Minimum direct gap and energy above the bulk of sheets that contain tungsten

Using GPAW 26.7.0 and r2SCAN+D3(BJ), we calculated the minimum direct gap and energy above the bulk of 10 sheets that contain tungsten, and the table that follows lists them for each crystal.

| crystal | form | minimum direct gap (eV) | energy above the bulk (J/m²) |
|---|---|---|---|
| Cu2WS4 | 2 layers | 2.105 | 0.37 |
| WMo3Se4S4 | single layer | 1.693 | 0.47 |
| WMo2Se6 | 2 layers | 1.523 | 0.46 |
| W2MoSeS5 | 2 layers | 1.519 | 0.47 |
| WMoSe2S2 | 3 layers | 1.505 | 0.46 |
| WMo3Se7S | 2 layers | 1.486 | 0.46 |
| W2MoSe3S3 | 2 layers | 1.471 | 0.45 |
| W2TeSe3 | 2 layers | 1.425 | 0.46 |
| WS3 | single layer | 1.297 | 0.35 |
| WMoSeS3 | 3 layers | 0.871 | 0.48 |

The minimum direct gap ranges from 0.871 eV for WMoSeS3 up to 2.105 eV for Cu2WS4. For this set of crystals, the energy above the bulk neither rises nor falls in any recognisable way with the minimum direct gap.